## Results for crystals of space group Pnma: volume per atom and density

In this round I calculated volume per atom and density for 13 crystals of space group Pnma using UPET 0.3.1 with PET-OMAD-S, and I list the values here. Mean atomic masses follow from the formulas alone. They are not output of the calculations.

```
crystal,volume per atom (Å³),mean atomic mass (u),density (g/cm³)
Ca2Si,26.515,36.08,2.260
CaCO3,12.301,20.02,2.702
SrCO3,14.144,29.53,3.466
Ca2In,30.713,64.99,3.514
BaCO3,16.504,39.47,3.971
MgInBr3,27.693,75.77,4.543
Ti2O3,8.845,28.75,5.396
YNi,19.359,73.80,6.330
Ni4B3,8.153,38.17,7.775
Ru2P,12.854,77.70,10.038
HfSi,16.727,103.29,10.254
PtSi,14.869,111.58,12.462
IrSi,13.977,110.15,13.086
```

I see a general tendency for a higher density to go with a higher mean atomic mass. The trend does not hold for Ti2O3 and Ca2In. Although the density of Ti2O3 is higher (5.396 g/cm³ compared with 3.514 g/cm³), its mean atomic mass of 28.75 u is lower than the 64.99 u of Ca2In.

Although the atoms of Ca2In are heavier on average than those of Ti2O3, Ca2In has the lower density. This is because its volume per atom is 30.713 Å³, against 8.845 Å³ for Ti2O3, and density is mean atomic mass over volume per atom. Another exception comes from Ni4B3 and MgInBr3. Although Ni4B3 has the higher density of the two (7.775 g/cm³ versus 4.543 g/cm³), its mean atomic mass (38.17 u) is lower than that of MgInBr3 (75.77 u). Despite the heavier atoms of MgInBr3, its density is below that of Ni4B3. I attribute this to the larger room each atom takes up in MgInBr3, with a volume per atom of 27.693 Å³ compared with 8.153 Å³, since density is mean atomic mass over volume per atom. For the series CaCO3 2.702 g/cm³, SrCO3 3.466 g/cm³, BaCO3 3.971 g/cm³, in which a single element moves down its group, each step gives a larger value of density. The density ranges from 2.260 g/cm³ for Ca2Si to 13.086 g/cm³ for IrSi.